The table below lists the energy above the bulk and layer spacing of 18 sheets that contain oxygen, calculated with MACE-MPA-0+D3(BJ) in MACE 0.3.16.

```
crystal          form  energy above the bulk (J/m²)  layer spacing (Å)
MgPbO2       2 layers                         0.440               4.14
BiBrO        2 layers                         0.330               7.93
Sb2S2O       2 layers                         0.674              13.44
VAsO5        2 layers                         0.327               5.15
SbPO4        2 layers                         0.588               5.19
Hg2SiO4      2 layers                         0.699               2.95
AsPO4        2 layers                         0.832               4.29
PbO          2 layers                         0.474               5.82
CaH2O2       3 layers                         0.420               4.79
SrH4O3       2 layers                         1.239               5.87
MgH2O2       3 layers                         0.470               4.68
TaVO5        2 layers                         0.363               7.04
Bi2BrClO2    2 layers                         0.328               7.66
Cu2Bi2SeSO2  3 layers                         2.303               8.53
NbBr2O       2 layers                         0.280               6.57
AlHO2        3 layers                         1.090               5.99
V2O5         2 layers                         0.434               4.49
Nb2O5        2 layers                         0.487               7.18
```

For these crystals, knowing the energy above the bulk tells you little about the layer spacing. The largest layer spacing belongs to Sb2S2O, at 13.44 Å. The smallest belongs to Hg2SiO4, at 2.95 Å. The mean layer spacing is 8.04 Å among the 3 crystals that contain bismuth and 5.84 Å among all others.